**Point defects in crystals that contain magnesium compared by distance to the site's neighbours and change in volume per atom**

We calculated the distance to the site's neighbours and change in volume per atom of 13 point defects in crystals that contain magnesium with SevenNet-l3i5. The calculations used SevenNet 0.13.0. The table gives the results.

```
crystal     crystal structure                      defect  mean distance to neighbours (Å)  change in volume (%)
MgF2                   rutile   S-doped, cell of 24 atoms                           2.3665                   6.4
MgSe              zinc blende                     12.5% I                           2.8664                   3.7
MgZn7O8                  P3m1   F-doped, cell of 48 atoms                           2.2427                   1.2
MgGeSnO5                 Amm2   F-doped, cell of 48 atoms                           2.2007                   1.2
MgTe2                    Pa-3   I-doped, cell of 24 atoms                           3.0389                   0.4
Mg2CdSeS2              Cmc2_1  Au-doped, cell of 36 atoms                           2.6570                   0.3
Mg4TeSeS2                Imma   P-doped, cell of 32 atoms                           2.7415                   0.2
Mg3Zn5O8                 P3m1  Ga-doped, cell of 48 atoms                           1.9034                   0.1
SrMg2FeH8               P-3m1  Ga-doped, cell of 36 atoms                           1.7485                  -0.2
Mg2Zn3CdS6               P3m1  Li-doped, cell of 36 atoms                           2.4160                  -0.7
MgZnSe2                    Cm                     6.25% N                           2.0211                  -3.4
MgCdSn2O6                  R3                      25% Al                           1.9827                  -3.7
Mg2Sc                P6_3/mmc                      25% Al                           3.0937                  -5.4
```

The distance to the site's neighbours is largest for Mg2Sc with 25% Al, at 3.0937 Å, and smallest for Ga-doped SrMg2FeH8, at 1.7485 Å. Change in volume per atom and distance to the site's neighbours vary without a clear pattern across the table.